## Results for crystals of two elements: minimum direct gaps

For 9 crystals of two elements we compute the minimum direct gaps with LDA in FLEUR MaX-R8.1. The table gives the values. We first relax all structures with PBE and then run the calculations on them. We compute the mean atomic mass from the formula rather than from the simulations.

\begin{tabular}{lrr}
\hline
crystal & minimum direct gap (eV) & mean atomic mass (u) \\
\hline
BaO (NiAs type) & 2.434 & 76.7 \\
SnC (wurtzite) & 0.811 & 65.4 \\
Na3Sb (P6\_3/mmc) & 0.299 & 47.7 \\
GaN (wurtzite) & 1.712 & 41.9 \\
ZrO2 (P4\_2/nmc) & 4.027 & 41.1 \\
TiO2 (Fd-3m) & 3.166 & 26.6 \\
Li3As (Fm-3m) & 2.191 & 23.9 \\
Si3N4 (I-43d) & 4.061 & 20.0 \\
Si3N4 (Fd-3m) & 3.242 & 20.0 \\
\hline
\end{tabular}

The largest value of the minimum direct gap belongs to Si3N4 (I-43d) (4.061 eV) and the smallest to Na3Sb (0.299 eV). The mean atomic mass and the minimum direct gap tend to run in opposite directions: where the mean atomic mass is higher, the minimum direct gap is usually smaller. BaO departs from this tendency. Its mean atomic mass is higher than that of Na3Sb (76.7 u against 47.7 u), but its minimum direct gap is larger (2.434 eV against 0.299 eV).